Crystals of space group P-62m that contain gallium: calculated lattice parameter a and formation energy

For 13 crystals of space group P-62m that contain gallium we collect here the lattice parameter a and formation energy, obtained from calculations with PET-OMat-S in UPET 0.3.1.

```
crystal	a (Å)	formation energy (eV/atom)
GaAg2	7.83	-0.0516
Hf6Ga2W	7.54	-0.1935
Li2Ga	7.92	-0.2372
HfZnGa	7.45	-0.2630
Hf6Ga2Re	7.78	-0.2974
Hf6Ga2Fe	7.81	-0.3426
GaPt2	7.40	-0.4607
TiGaNi	6.84	-0.5501
GaPd2	7.23	-0.5917
Sc6GaTe2	7.74	-0.7160
Sc3Al3Ga2Ir	6.72	-0.7798
Sc3Al3Ga2Pt	6.73	-0.8295
YGaPt	7.41	-1.0948
```

Of the crystals in the table, Li2Ga has the largest lattice parameter a, at 7.92 Å, and Sc3Al3Ga2Ir the smallest, at 6.72 Å. The formation energy and the lattice parameter a broadly go together: where the formation energy is higher, the lattice parameter a is usually larger as well. A counterexample is provided by Hf6Ga2W and Hf6Ga2Fe. With a formation energy of −0.1935 eV/atom, Hf6Ga2W lies above Hf6Ga2Fe at −0.3426 eV/atom, but its lattice parameter a, at 7.54 Å, is smaller than the 7.81 Å found for Hf6Ga2Fe. Averaged over the 3 crystals that contain scandium, the lattice parameter a is 7.06 Å, compared with 7.52 Å for the remaining ones.